# Worked example: density of states near the Fermi level, change in volume per atom and distance to the site's neighbours of point defects in crystals that contain antimony

In this exercise we look at 13 point defects in crystals that contain antimony. For each one, the density of states near the Fermi level, change in volume per atom and distance to the site's neighbours were calculated with PBEsol, using VASP 6.6.1.

```
crystal     crystal structure                                            defect  DOS within 0.4 eV of the Fermi level (states/eV per atom)  change in volume (%)  mean distance to neighbours (Å)
Ga4Sb3P                 P-43m                                          8.33% Se                                                      0.177                  -0.3                            2.580
PdSb                NiAs type                        Pt-doped, cell of 32 atoms                                                      0.469                   0.1                            2.755
WMoSb2P2                   Cm                                          12.5% Te                                                      0.314                   0.3                            2.709
AlBSb2                    R3m                        Si-doped, cell of 28 atoms                                                      0.173                   3.1                            2.687
In2Au2BiSb              P-4m2                                          12.5% Sn                                                      0.399                   0.3                            2.854
CaZn2Sb2                P-3m1                        As-doped, cell of 30 atoms                                                      0.064                  -1.6                            2.553
GeSb2Te4                 R-3m                        Au-doped, cell of 28 atoms                                                      0.475                  -1.0                            2.856
Pt7Sb                   Fm-3m                                            25% In                                                      0.979                  -0.3                            2.802
Ga3Sb2As                 P3m1                         S-doped, cell of 24 atoms                                                      0.125                  -1.7                            2.494
Na2Mn2SbAs               P4mm                                            25% Cu                                                      0.595                   8.4                            2.758
Ga6Sb2As3P                 Cm                                           16.7% S                                                      0.334                  -0.2                            2.669
GaInSbP                   R3m                                          14.3% Cd                                                      0.142                   0.1                            2.670
Sb                       R-3m  3.12% Pb, −1% biaxial strain in the (0001) plane                                                      0.274                   0.5                            3.134
```

The density of states near the Fermi level ranges from 0.064 states/eV per atom for As-doped CaZn2Sb2 up to 0.979 states/eV per atom for Pt7Sb with 25% In. Comparing the columns, crystals with a larger distance to the site's neighbours mostly have a higher density of states near the Fermi level as well. A departure from this is found for Sb with 3.12% Pb and Pt-doped PdSb. Although the distance to the site's neighbours of Sb with 3.12% Pb is larger (3.134 Å versus 2.755 Å), its density of states near the Fermi level is lower (0.274 states/eV per atom versus 0.469 states/eV per atom). The 4 crystals that contain gallium have a mean density of states near the Fermi level of 0.195 states/eV per atom. For the others, the mean is 0.416 states/eV per atom.